### Comparing mean nearest-neighbour distance and surface energy across films that contain tungsten

For this part of the report we calculated the mean nearest-neighbour distance and surface energy of 14 films that contain tungsten using PET-OMAD-S in UPET, and the results are collected in the table.

```
crystal,crystal structure,film,mean nearest-neighbour distance (Å),surface energy (J/m²)
Ta3WMo2(010),Amm2,8.0 Å,2.63,3.4
TiVW2N2(100),Imm2,4.2 Å,2.04,1.9
VWSi4(010),Cmmm,15.6 Å,2.53,2.5
WSiGe(110),I4mm,11.5 Å,2.56,1.9
CuW(110),P4/mmm,7.5 Å,2.54,2.6
TaW3(0001),R-3m,4.6 Å,2.53,3.7
WSiC2(11-20),P3m1,7.7 Å,1.89,2.1
W4Mo3(110),I4/mmm,8.9 Å,2.65,3.3
W2Si3Ge(010),Amm2,6.9 Å,2.55,2.1
Ta5WC6(010),Cmmm,6.7 Å,2.15,1.6
TiWSi4(010),Amm2,6.7 Å,2.52,2.1
WMoO4(010),Cmmm,10.5 Å,1.94,1.5
WN(10-10),wurtzite,7.5 Å,1.98,1.5
WMo(010),Cmmm,8.9 Å,2.65,3.2
```

TaW3(0001) (2.53 Å) and TiWSi4(010) (2.52 Å) hardly differ in mean nearest-neighbour distance. Their surface energies, however, are 3.7 J/m² and 2.1 J/m². Crystals with a larger mean nearest-neighbour distance mostly also have a higher surface energy. One case that goes against this is Ta5WC6(010) compared with WSiC2(11-20). With a mean nearest-neighbour distance of 2.15 Å against 1.89 Å, Ta5WC6(010) has the larger mean nearest-neighbour distance, but its surface energy of 1.6 J/m² is lower than the 2.1 J/m² of WSiC2(11-20).